The table lists the density and volume per atom of 16 crystals of space group P-6m2 that contain carbon. All values were calculated with PBE in VASP.

| crystal | density (g/cm³) | volume per atom (Å³) |
|---|---|---|
| NbRu3C | 9.68 | 14.01 |
| ZrHf2C3 | 8.61 | 15.57 |
| PrAgC | 7.94 | 18.17 |
| NdCdC | 7.75 | 19.19 |
| WSi2C3 | 6.98 | 10.94 |
| NbCrC3 | 6.04 | 9.94 |
| SnC2 | 5.88 | 13.44 |
| Sb2As2C | 5.33 | 25.26 |
| Be3Ga3C2 | 4.42 | 12.23 |
| NaTbC | 4.29 | 25.02 |
| TiC3 | 4.12 | 8.45 |
| C | 3.50 | 5.70 |
| P3C2 | 3.16 | 12.30 |
| Sc3C | 3.13 | 19.46 |
| B3C2 | 2.09 | 8.98 |
| Al3C2 | 1.88 | 18.52 |

No clear trend links the volume per atom to the density in these crystals. Mean atomic mass over volume per atom gives the density. The units are u and Å³. A factor of 1.6605 converts the result to g/cm³.